### Calculated band gaps of crystals that contain phosphorus

This table holds calculated band gaps for 13 crystals that contain phosphorus, obtained with PBE+D3(BJ) in GPAW. Before these calculations, the crystal structures were relaxed with PBEsol. The mean atomic mass came from the formula, not from the calculations.

| crystal | structure | mean atomic mass (u) | band gap (eV) |
|---|---|---|---|
| Al5AsP4 | I-4 | 33 | 1.544 |
| GaP | wurtzite | 50 | 1.467 |
| Ga3AsP2 | Imm2 | 58 | 1.433 |
| Mg6P3BrCl2 | R32 | 32 | 1.094 |
| AlIn2As2P | Imm2 | 73 | 0.635 |
| Ga6In6SbAs2P9 | Pm | 69 | 0.393 |
| In2AsP | P-4m2 | 84 | 0.148 |
| GaInSbP | Cm | 84 | 0.000 |
| Ga3SbAsP | P3m1 | 73 | 0.000 |
| GaInAsP | P3m1 | 73 | 0.000 |
| GaIn4Sb2P3 | Cm | 87 | 0.000 |
| Ga2SbP | R3m | 73 | 0.000 |
| ZnPbPN | P3m1 | 79 | 0.000 |

For the crystals that contain antimony, 5 in all, the mean band gap came to 0.079 eV. The others averaged 0.790 eV. Crystals with a larger band gap mostly had a lower mean atomic mass. One exception was In2AsP: its band gap was larger than that of Ga3SbAsP (0.148 eV against 0.000 eV), yet its mean atomic mass was higher (84 u against 73 u).